This table lists transverse speed of sound, bulk modulus and volume per atom for 13 crystals of four elements. All values were calculated with MACE-MPA-0 in MACE.

```json
[
  {"crystal": "Mn2ZnIn8Cu", "structure": "P422", "transverse speed of sound (km/s)": 1.7, "bulk modulus (GPa)": 52, "volume per atom (Å³)": 21.06},
  {"crystal": "Fe5CoNiPt", "structure": "P4/mmm", "transverse speed of sound (km/s)": 2.4, "bulk modulus (GPa)": 170, "volume per atom (Å³)": 12.38},
  {"crystal": "Ni4Pt4Si5Ge3", "structure": "Pm", "transverse speed of sound (km/s)": 2.5, "bulk modulus (GPa)": 154, "volume per atom (Å³)": 14.35},
  {"crystal": "Ca4Zr3HfS12", "structure": "Pm", "transverse speed of sound (km/s)": 2.6, "bulk modulus (GPa)": 52, "volume per atom (Å³)": 22.04},
  {"crystal": "TaAg2SbO6", "structure": "R-3", "transverse speed of sound (km/s)": 3.0, "bulk modulus (GPa)": 158, "volume per atom (Å³)": 12.52},
  {"crystal": "Ta3Co5Rh2Ru2", "structure": "Pmm2", "transverse speed of sound (km/s)": 3.1, "bulk modulus (GPa)": 261, "volume per atom (Å³)": 13.44},
  {"crystal": "TaNbCo5Ru", "structure": "Pmm2", "transverse speed of sound (km/s)": 3.1, "bulk modulus (GPa)": 241, "volume per atom (Å³)": 12.65},
  {"crystal": "Al2GaAg3O6", "structure": "C2/m", "transverse speed of sound (km/s)": 3.2, "bulk modulus (GPa)": 150, "volume per atom (Å³)": 11.84},
  {"crystal": "Hf2VRuO8", "structure": "Cmm2", "transverse speed of sound (km/s)": 3.2, "bulk modulus (GPa)": 198, "volume per atom (Å³)": 11.76},
  {"crystal": "NbCrSiC", "structure": "R3m", "transverse speed of sound (km/s)": 3.4, "bulk modulus (GPa)": 165, "volume per atom (Å³)": 12.45},
  {"crystal": "LuSc2TaO7", "structure": "C222_1", "transverse speed of sound (km/s)": 3.6, "bulk modulus (GPa)": 156, "volume per atom (Å³)": 12.00},
  {"crystal": "YTiAl2O6", "structure": "R3", "transverse speed of sound (km/s)": 4.3, "bulk modulus (GPa)": 184, "volume per atom (Å³)": 10.43},
  {"crystal": "CrMoCN", "structure": "P3m1", "transverse speed of sound (km/s)": 4.3, "bulk modulus (GPa)": 347, "volume per atom (Å³)": 9.24}
]
```

The volume per atom ranges from 9.24 Å³ for CrMoCN to 22.04 Å³ for Ca4Zr3HfS12. Crystals with a higher transverse speed of sound mostly have a smaller volume per atom. Compare Ta3Co5Rh2Ru2 with Fe5CoNiPt. The transverse speed of sound of Ta3Co5Rh2Ru2, 3.1 km/s, is higher than the 2.4 km/s of Fe5CoNiPt. The volume per atom of Ta3Co5Rh2Ru2, 13.44 Å³, is larger than the 12.38 Å³ of Fe5CoNiPt. This goes against the tendency.